The following table contains the ionisation energy, electron affinity and minimum direct gap of 10 films that contain oxygen. These values were obtained by calculation with PBEsol+U, run in SIESTA. These calculations were based on structures that had earlier been relaxed with PBEsol.

| crystal | crystal structure | film | ionisation energy (eV) | electron affinity (eV) | minimum direct gap (eV) |
|---|---|---|---|---|---|
| Cs2CuAuO2(010) | C2/m | 5.8 Å | 2.1 | 0.548 | 1.52 |
| HfTiO4(100) | Pmn2_1 | 5.8 Å | 7.5 | 3.103 | 4.41 |
| TiO2(001) | Pnma | 9.0 Å | 6.2 | 3.189 | 3.09 |
| ScInCu2O4(010) | C2/m | 4.9 Å | 4.5 | 3.644 | 0.94 |
| AlCuO2(100) | Pna2_1 | 10.4 Å | 5.7 | 4.175 | 1.83 |
| TiSnO4(100) | Pmn2_1 | 4.6 Å | 5.9 | 4.197 | 1.77 |
| AlInCu2O4(11-20) | P-3m1 | 7.7 Å | 4.8 | 4.244 | 0.62 |
| TiSiO4(100) | Cmmm | 6.2 Å | 7.9 | 4.309 | 3.60 |
| ZrTiO4(010) | P2/c | 10.2 Å | 7.8 | 4.418 | 3.52 |
| Cu2O(111) | Pn-3m | 4.9 Å | 5.6 | 4.475 | 1.13 |

A higher ionisation energy was usually found in the crystals whose minimum direct gap was larger. Compared with AlInCu2O4(11-20), Cs2CuAuO2(010) had a larger minimum direct gap, 1.52 eV against 0.62 eV, and yet a lower ionisation energy, 2.1 eV against 4.8 eV, contrary to the tendency. For the 5 crystals in the table that contain titanium, the minimum direct gap averaged 3.28 eV. The remaining crystals averaged 1.21 eV. Of the crystals in the table, HfTiO4(100) had the largest minimum direct gap, at 4.41 eV, and AlInCu2O4(11-20) the smallest, at 0.62 eV.